For 9 crystals of space group P-1, the mean nearest-neighbour distance, density and band gap were calculated in VASP 6.6.1 with PBEsol, and the table collects the results. The mean atomic mass needed no calculation beyond the formula.

```
crystal	mean nearest-neighbour distance (Å)	density (g/cm³)	mean atomic mass (u)	band gap (eV)
AgAu4	2.8613	17.59	179.2	0.00
ZnAl3In	2.7411	4.82	52.2	0.00
Pd2PtSnTe4	2.6291	8.97	129.6	0.00
AgSnF6	2.0019	4.71	42.6	0.00
ZrHfGe2O8	1.9223	6.88	45.2	2.59
AgSiF6	1.7533	4.20	31.2	0.00
CaZrC4	1.6613	3.91	29.9	0.00
NaSb3H2O9	1.6574	4.51	35.6	1.67
ZnH2SO5	1.3876	3.41	19.9	4.43
```

A higher mean atomic mass tended to go with a larger mean nearest-neighbour distance. Pd2PtSnTe4 and ZnAl3In went against this. Pd2PtSnTe4 had the higher mean atomic mass, 129.6 u against 52.2 u, but its mean nearest-neighbour distance, 2.6291 Å, was smaller than the 2.7411 Å of ZnAl3In. PBEsol usually gives band gaps below the measured ones.